Maximum atomic spin moment and gap between filled and empty levels for point defects in crystals that contain zinc

For 10 point defects in crystals that contain zinc, unnamed-code calculations at the HSE06 level give the maximum atomic spin moment and gap between filled and empty levels shown below. All crystal structures had first been relaxed with PBEsol.

```json
[
  {"crystal": "Mg2Zn5O7", "crystal structure": "R3m", "defect": "Ag-doped, cell of 42 atoms", "max. spin moment of an atom (μB)": 0.37, "gap between filled and empty levels (eV)": 0.844},
  {"crystal": "MgZnSi2N4", "crystal structure": "Pc", "defect": "Si vacancy (site 1 of 2), cell of 31 atoms", "max. spin moment of an atom (μB)": 0.56, "gap between filled and empty levels (eV)": 0.983},
  {"crystal": "MgZnSi2O6", "crystal structure": "R3", "defect": "V-doped, cell of 40 atoms", "max. spin moment of an atom (μB)": 0.80, "gap between filled and empty levels (eV)": 3.257},
  {"crystal": "Mg4ZnO5", "crystal structure": "Immm", "defect": "N-doped, cell of 50 atoms", "max. spin moment of an atom (μB)": 0.52, "gap between filled and empty levels (eV)": 1.582},
  {"crystal": "Zn3HgS4", "crystal structure": "P-4m2", "defect": "Cu-doped, +1.2% biaxial strain in the (001) plane, cell of 32 atoms", "max. spin moment of an atom (μB)": 0.31, "gap between filled and empty levels (eV)": 0.000},
  {"crystal": "Zn3GaInO6", "crystal structure": "R3m", "defect": "Cd-doped, cell of 44 atoms", "max. spin moment of an atom (μB)": 0.15, "gap between filled and empty levels (eV)": 0.000},
  {"crystal": "Zn2CdO3", "crystal structure": "P3m1", "defect": "Zn vacancy (site 3 of 4), cell of 47 atoms", "max. spin moment of an atom (μB)": 0.48, "gap between filled and empty levels (eV)": 0.020},
  {"crystal": "Zn4SiSnO8", "crystal structure": "I-4", "defect": "Li-doped, cell of 28 atoms", "max. spin moment of an atom (μB)": 0.31, "gap between filled and empty levels (eV)": 0.213},
  {"crystal": "MgZn6CdO8", "crystal structure": "Cm", "defect": "N-doped, cell of 32 atoms", "max. spin moment of an atom (μB)": 0.50, "gap between filled and empty levels (eV)": 0.000},
  {"crystal": "Zn5CdO6", "crystal structure": "P3m1", "defect": "Ag-doped, cell of 48 atoms", "max. spin moment of an atom (μB)": 0.27, "gap between filled and empty levels (eV)": 0.000}
]
```

The 5 crystals that contain magnesium have a mean gap between filled and empty levels of 1.333 eV. The others average 0.047 eV. As maximum atomic spin moment rises, gap between filled and empty levels mostly rises too. Compare N-doped MgZn6CdO8 with Li-doped Zn4SiSnO8. With 0.50 μB, N-doped MgZn6CdO8 has the larger maximum atomic spin moment (against 0.31 μB), yet its gap between filled and empty levels of 0.000 eV is smaller than the 0.213 eV of Li-doped Zn4SiSnO8.